Calculated substitution energy and distance to the site's neighbours for cobalt-doped crystals

This data set lists the substitution energy and distance to the site's neighbours of 8 cobalt-doped crystals, all calculated with PBE in Quantum ESPRESSO 7.5.

| crystal | crystal structure | defect | substitution energy (eV) | mean distance to neighbours (Å) |
|---|---|---|---|---|
| Au | fcc | Co-doped, cell of 27 atoms | 0.918 | 2.88 |
| AlNi | CsCl type | Co-doped, cell of 32 atoms | 0.215 | 2.49 |
| Ru | fcc | Co-doped, cell of 27 atoms | 0.335 | 2.68 |
| LaCrO3 | R-3c | Co-doped, cell of 30 atoms | 2.779 | 1.96 |
| Na2Pt | Cmcm | Co-doped, +1.5% biaxial strain in the (10-10) plane, cell of 24 atoms | 2.455 | 3.23 |
| Sc2GaInN4 | I4/mmm | Co-doped, cell of 32 atoms | 1.116 | 2.12 |
| Al3CuPt | P-3m1 | Co-doped, cell of 30 atoms | 1.415 | 2.73 |
| MnSe | NiAs type | Co-doped, cell of 36 atoms | 1.207 | 2.63 |

The largest distance to the site's neighbours in the table belongs to Co-doped Na2Pt, at 3.23 Å. The smallest belongs to Co-doped LaCrO3, at 1.96 Å. Comparing the distance to the site's neighbours with the substitution energy across the table, no clear pattern appears. Co-doped Ru and Co-doped Al3CuPt are a useful pair to compare. Their distance to the site's neighbours is nearly equal, 2.68 Å and 2.73 Å, while the substitution energy differs clearly, 0.335 eV and 1.415 eV.

The defects are neutral, and their energies are for atoms exchanged with the pure elements.